Listed here are volume per atom, formation energy and density for 15 crystals that contain arsenic. They were obtained from calculations with VASP at the PBEsol level. The column of mean atomic mass is included for reference and is determined by composition alone.

| crystal | structure | volume per atom (Å³) | formation energy (eV/atom) | density (g/cm³) | mean atomic mass (u) |
|---|---|---|---|---|---|
| K2NaAs | P6_3/mmc | 31.86 | −0.3670 | 2.295 | 44 |
| AlB2AsN2 | Cm | 15.38 | −0.6578 | 2.728 | 25 |
| Mg6BiAs3 | R-3m | 24.86 | −0.3507 | 3.872 | 58 |
| Al2Ga2SbAs3 | Pmm2 | 24.25 | −0.2877 | 4.622 | 67 |
| Nb4As3PO16 | P1 | 13.03 | −2.1462 | 4.691 | 37 |
| ZnSiAs2 | I-42d | 21.39 | −0.1681 | 4.721 | 61 |
| Al2Ga2AsN3 | Cm | 13.46 | −0.5804 | 4.785 | 39 |
| GaInCdSiAs4 | I-4 | 24.52 | −0.1707 | 5.288 | 78 |
| Ga3BAs4 | P3m1 | 20.36 | −0.0803 | 5.298 | 65 |
| LaAs3O8 | Cm | 12.57 | −1.6471 | 5.411 | 41 |
| Zn2GeSnAs4 | Ama2 | 23.85 | −0.1002 | 5.412 | 78 |
| Mg5Co9As7 | P-6 | 13.63 | −0.3651 | 6.826 | 56 |
| AlNi4As3 | P-3m1 | 13.76 | −0.3690 | 7.340 | 61 |
| TaNb2MoAs4 | Pmm2 | 16.79 | −0.5909 | 9.425 | 95 |
| TaMo3As4 | P-6m2 | 16.16 | −0.3580 | 9.873 | 96 |

At the upper end of the formation energy range is Ga3BAs4 with −0.0803 eV/atom. At the lower end is Nb4As3PO16 with −2.1462 eV/atom. Crystals with a larger volume per atom tend to have a higher formation energy as well, though not in every case. A counterexample is K2NaAs against Ga3BAs4: its volume per atom is larger (31.86 Å³ against 20.36 Å³), but its formation energy of −0.3670 eV/atom is lower than the −0.0803 eV/atom of Ga3BAs4. It is not shown here that all of these crystals are obtainable. Several may exist only on paper.